## Crystals that contain tin and their computed minimum direct gaps

Here we have 13 crystals that contain tin. Their minimum direct gaps were computed with G0W0@r2SCAN, using VASP. For the structures, we relied on a prior relaxation with r2SCAN. The mean atomic mass simply comes from the formula and is not an output of the calculations.

```
crystal           structure  mean atomic mass (u)  minimum direct gap (eV)
PtSnSe4                Imma                104.95                      1.1
BeSnSb2               I-42d                 92.81                      0.8
SnPbO3     cubic perovskite                 74.78                      4.0
PtSnS4                 Imma                 73.67                      2.0
SiSn            zinc blende                 73.40                      1.4
Hf3SnO8                Cmmm                 65.18                      3.7
SnO2                  Fd-3m                 50.24                      4.0
Si4Sn                  C2/m                 46.21                      1.0
Ca3HfSnO7              I4mm                 44.12                      5.4
GaSnBO4                Pnma                 37.61                      4.6
Si2GeSnO8                Pm                 31.29                      5.0
Si3SnO8                Cmmm                 27.58                      6.3
Li8GeSnO8              Amm2                 20.83                      6.0
```

There is a clear tendency in the table for a larger minimum direct gap to come with a lower mean atomic mass. The tendency does not hold for SnPbO3 compared with Si4Sn. Although the minimum direct gap of SnPbO3 is larger, at 4.0 eV against 1.0 eV, its mean atomic mass of 74.78 u is higher than the 46.21 u of Si4Sn. Of all entries, Si3SnO8 has the largest minimum direct gap, at 6.3 eV, and BeSnSb2 the smallest, at 0.8 eV.